Below are the volume per atom and density of 11 crystals of space group P6/mmm that contain nitrogen. They were calculated with VASP 6.6.1, using PBE. Mean atomic masses were taken from the formulas and did not come from the calculations.

<table>
<tr><th>crystal</th><th>volume per atom (Å³)</th><th>density (g/cm³)</th><th>mean atomic mass (u)</th></tr>
<tr><td>Hf2NbN2</td><td>23.9</td><td>6.6</td><td>95.6</td></tr>
<tr><td>AlIn3N2</td><td>18.0</td><td>6.1</td><td>66.6</td></tr>
<tr><td>Ru2Si2N</td><td>14.9</td><td>6.1</td><td>54.5</td></tr>
<tr><td>Ge4N</td><td>20.1</td><td>5.0</td><td>60.9</td></tr>
<tr><td>Ti2BN</td><td>11.2</td><td>4.5</td><td>30.1</td></tr>
<tr><td>Sc3Hf2N</td><td>33.7</td><td>4.2</td><td>84.3</td></tr>
<tr><td>LiSi3N2</td><td>11.6</td><td>2.8</td><td>19.9</td></tr>
<tr><td>Si5N</td><td>15.2</td><td>2.8</td><td>25.7</td></tr>
<tr><td>SiBN2</td><td>10.3</td><td>2.7</td><td>16.7</td></tr>
<tr><td>Si4N</td><td>15.7</td><td>2.7</td><td>25.3</td></tr>
<tr><td>C4N</td><td>10.7</td><td>1.9</td><td>12.4</td></tr>
</table>

Crystals with a higher mean atomic mass mostly had a larger volume per atom as well. Against this tendency, the volume per atom of Ru2Si2N (14.9 Å³) was smaller than that of Si4N (15.7 Å³), even though its mean atomic mass was higher (54.5 u against 25.3 u). Of the entries, 5 contain silicon. Their mean volume per atom was 13.5 Å³, compared with 19.6 Å³ for the others. The calculations used PBE, which usually gives slightly larger volumes than measured and hence slightly lower densities.